## Table of elastic constant C11, longitudinal speed of sound and shear modulus for crystals that contain cadmium

We calculated the elastic constant C11, longitudinal speed of sound and shear modulus of 8 crystals that contain cadmium with PBE+D3(BJ), using SIESTA. The results are listed below.

| crystal | structure | C11 (GPa) | longitudinal speed of sound (km/s) | shear modulus (GPa) |
|---|---|---|---|---|
| CdSe | wurtzite | 67.9 | 3.49 | 11.84 |
| Cs2CdF4 | I4/mmm | 74.2 | 3.39 | 14.22 |
| ZnCdHgSe3 | P3m1 | 72.1 | 3.39 | 13.77 |
| Cd2TeSe | P3m1 | 60.0 | 3.25 | 10.38 |
| CdTe | zinc blende | 54.3 | 3.23 | 11.09 |
| Cs2CdCl2F2 | I4/mmm | 46.5 | 3.15 | 9.18 |
| Cs2CdCl4 | I4/mmm | 43.8 | 3.02 | 8.21 |
| CdSe | P3_221 | 48.0 | 2.82 | 19.42 |

Compared pair by pair, the crystal whose longitudinal speed of sound is higher usually has the higher elastic constant C11 too. The tendency does not hold for CdSe (wurtzite) and Cs2CdF4. Although CdSe (wurtzite) has a higher longitudinal speed of sound (3.49 km/s against 3.39 km/s), its elastic constant C11 of 67.9 GPa is lower than the 74.2 GPa of Cs2CdF4. CdSe (wurtzite) has the highest longitudinal speed of sound in the table, 3.49 km/s, and CdSe (P3_221) has the lowest longitudinal speed of sound, 2.82 km/s.